# Table of Fermi velocity, density and volume per atom for crystals of two elements

ABINIT calculations at the AM05 level gave the Fermi velocity, density and volume per atom of the 16 crystals of two elements listed here.

```
crystal  structure  mean Fermi velocity (×10⁵ m/s)  density (g/cm³)  volume per atom (Å³)
MgZn     CsCl type                          12.876            4.289                  17.4
NbAl       WC type                           4.855            5.908                  16.8
AlAg          R-3m                          10.033            6.921                  16.2
TiAl       WC type                           2.980            3.844                  16.2
AlAg     CsCl type                           8.453            6.941                  16.1
TiAl        P4/mmm                           3.725            3.930                  15.8
TiAl     CsCl type                           2.740            3.940                  15.8
AgMo          Cmmm                           5.638           10.753                  15.7
NbP        WC type                           3.156            6.637                  15.5
AlW        WC type                           6.438           11.511                  15.2
AgF      rock salt                           2.088            7.062                  14.9
WP         WC type                           6.947           12.564                  14.2
MoP        WC type                           6.371            7.490                  14.1
AlNi     CsCl type                           7.302            6.045                  11.8
NbB2        P6/mmm                           8.426            6.993                   9.1
BN         WC type                           8.840            3.571                   5.8
```

Knowing the Fermi velocity of a crystal in this table says little about its volume per atom. The Fermi velocity is highest for MgZn (12.876 ×10⁵ m/s) and lowest for AgF (2.088 ×10⁵ m/s).

The volume per atom of AlAg (CsCl type) is 16.1 Å³, that of NbB2 9.1 Å³, although their Fermi velocity is nearly the same (8.453 ×10⁵ m/s against 8.426 ×10⁵ m/s). The Fermi velocity averages 3.148 ×10⁵ m/s over the 3 crystals that contain titanium and 7.033 ×10⁵ m/s over all others.